This report covers 9 point defects in crystals that contain iron. For each of them I calculated the maximum atomic spin moment and density of states near the Fermi level with PBEsol in Quantum ESPRESSO 7.5, and the table gives the values.

```
crystal	crystal structure	defect	max. spin moment of an atom (μB)	DOS within 0.4 eV of the Fermi level (states/eV per atom)
LaFeSi	P4/nmm	La-on-Fe antisite, cell of 24 atoms	0.70	0.85
YScFe4	F-43m	Sc vacancy, cell of 23 atoms	1.79	1.00
Fe2As	P4/nmm	Zn-doped, cell of 24 atoms	2.01	1.01
Fe3Ge	Cu3Au type	25% As	2.16	0.95
Fe	bcc	6.25% Mn	2.42	0.95
Fe4SbAs	P4mm	As interstitial, cell of 25 atoms	2.47	0.92
Al2Fe3Cu3	R-3m	16.7% Co	2.49	0.78
FePdPb4	I422	25% Cu	2.66	0.65
Fe2Ni	I4/mmm	25% Co	2.66	0.82
```

On the whole, a smaller maximum atomic spin moment is mostly found in the crystals whose density of states near the Fermi level is higher. The trend does not hold for Fe3Ge with 25% As and the La-on-Fe antisite in LaFeSi. Although the density of states near the Fermi level of Fe3Ge with 25% As is higher (0.95 states/eV per atom compared with 0.85 states/eV per atom), its maximum atomic spin moment of 2.16 μB is larger than the 0.70 μB of the La-on-Fe antisite in LaFeSi. Of the crystals in the table, Zn-doped Fe2As has the highest density of states near the Fermi level (1.01 states/eV per atom) and FePdPb4 with 25% Cu the lowest density of states near the Fermi level (0.65 states/eV per atom).